# Calculated maximum gap near the Fermi level and change in volume per atom for boron-doped crystals that contain carbon

All values in this table were calculated with PBEsol, using VASP. It covers the maximum gap near the Fermi level and change in volume per atom of 13 boron-doped crystals that contain carbon.

```
crystal    crystal structure                                                             defect  max. gap near the Fermi level (eV)  change in volume (%)
Na2PdC2                P-3m1  B-doped, −2% biaxial strain in the (0001) plane, cell of 30 atoms                                0.43                 0.474
SnC              zinc blende                                          B-doped, cell of 32 atoms                                0.69                 0.826
Hf2Si3C5                P3m1                                          B-doped, cell of 30 atoms                                0.83                 1.412
SiC                      R3m   B-doped, +2% biaxial strain in the (111) plane, cell of 32 atoms                                1.02                -0.971
SiSn5C6                 P31m                                          B-doped, cell of 36 atoms                                1.28                 0.762
Si5SnC6                   Cm                                          B-doped, cell of 24 atoms                                1.51                -2.874
Si7SnC8                   Cm                                          B-doped, cell of 32 atoms                                1.56                 1.300
LaCO                    C2/m                                          B-doped, cell of 24 atoms                                1.65                 0.294
CaCdC2O6                 R-3                                          B-doped, cell of 40 atoms                                3.43                 0.325
CsCSN                   Pnma                                          B-doped, cell of 32 atoms                                3.75                -0.078
C                    diamond                                          B-doped, cell of 32 atoms                                3.85                 0.939
Na2MgC2O6                R-3                                          B-doped, cell of 44 atoms                                4.31                 0.863
SiCO4                   P2_1                                          B-doped, cell of 24 atoms                                6.10                 3.507
```

The maximum gap near the Fermi level was largest for B-doped SiCO4 (6.10 eV) and smallest for B-doped Na2PdC2 (0.43 eV). No clear relation between the change in volume per atom and the maximum gap near the Fermi level was found in this table. Of the entries, 4 contain oxygen. Their mean maximum gap near the Fermi level was 3.87 eV, against 1.66 eV for the others.